We calculated the density of states near the Fermi level and defect formation energy of 14 point defects in crystals that contain boron with PBEsol, using Quantum ESPRESSO. The results are collected in the table.

| crystal | crystal structure | defect | DOS within 0.4 eV of the Fermi level (states/eV per atom) | defect formation energy (eV) |
|---|---|---|---|---|
| ScBC | P6_3/mmc | C interstitial, cell of 25 atoms | 0.2 | 5.710 |
| LaNi2B2C | I4/mmm | B vacancy, cell of 29 atoms | 0.3 | 3.086 |
| W2B | I4/mcm | W vacancy, cell of 23 atoms | 0.5 | 2.872 |
| BAsC2 | Pmm2 | C-on-B antisite, +1% biaxial strain in the (100) plane, cell of 32 atoms | 0.1 | 2.610 |
| TaMnB4 | R3m | B vacancy (site 2 of 4), +1% biaxial strain in the (0001) plane, cell of 23 atoms | 0.4 | 2.404 |
| GaBAsP | P3m1 | Ga interstitial, cell of 37 atoms | 0.1 | 1.977 |
| Ti2TaNbB8 | Pmmm | B vacancy (site 2 of 2), cell of 23 atoms | 0.2 | 1.514 |
| NbMoB4 | P6/mmm | Mo-on-Nb antisite, cell of 24 atoms | 0.4 | 1.321 |
| AlBSbN | R3m | Sb vacancy, cell of 27 atoms | 0.1 | 1.157 |
| RhB | NiAs type | B vacancy, cell of 31 atoms | 0.2 | 0.901 |
| ScRuB | P-62m | B vacancy (9-fold site), cell of 26 atoms | 0.6 | 0.878 |
| HfTiBN | R3m | B vacancy, cell of 27 atoms | 0.3 | 0.238 |
| LaYB4C4 | P4/m | La-on-Y antisite, cell of 40 atoms | 0.2 | 0.118 |
| InBP2 | R3m | In vacancy, cell of 27 atoms | 0.2 | −0.269 |

Sorting the crystals by defect formation energy did not bring the density of states near the Fermi level into any clear order. For the 4 crystals that contain carbon, the mean defect formation energy came to 2.881 eV, compared with 1.299 eV for the others. Of the crystals in the table, the C interstitial in ScBC had the highest defect formation energy (5.710 eV) and the In vacancy in InBP2 the lowest defect formation energy (−0.269 eV).

The energies listed are for neutral defects, taking the pure elements as the source and sink of atoms.